Below are the surface energy and band gap of 14 films with (100) faces that contain oxygen. We calculated them with r2SCAN, using the unnamed code.

```
crystal           crystal structure    film  surface energy (J/m²)  band gap (eV)
CO2(100)                   P4_12_12   8.0 Å                    0.1           5.56
ThSiO4(100)                I4_1/amd  10.7 Å                    0.9           4.92
Li2GeO3(100)                 Cmc2_1  14.5 Å                    0.7           4.50
SrHfO3(100)                    Pnma  11.6 Å                    1.4           4.22
LaTaO4(100)                   I-4m2   8.0 Å                    0.5           3.93
Sr2HfSnO6(100)                 I4/m  11.5 Å                    1.4           3.31
HfO2(100)                  P4_2/nmc   5.3 Å                    2.0           3.10
SrCaTi2O6(100)                I-42m  10.9 Å                    1.1           3.01
MgSb2O6(100)               P4_2/mnm   9.4 Å                    1.5           2.41
ZnAlNO(100)                  Pca2_1  13.7 Å                    1.7           2.16
Ag2GeO3(100)                   Pmmn   6.1 Å                    0.7           0.52
Sr2Ca2Bi2O(100)                Imm2   7.2 Å                    0.8           0.00
VO2(100)                       Pnma   4.6 Å                    0.6           0.00
Sr2Ca2BiSbO(100)               I4mm   7.1 Å                    1.0           0.00
```

These crystals show no clear relation between band gap and surface energy. For the 3 crystals that contain hafnium, the surface energy averages 1.6 J/m². For all the others it averages 0.9 J/m². The surface energy ranges from 0.1 J/m² for CO2(100) to 2.0 J/m² for HfO2(100).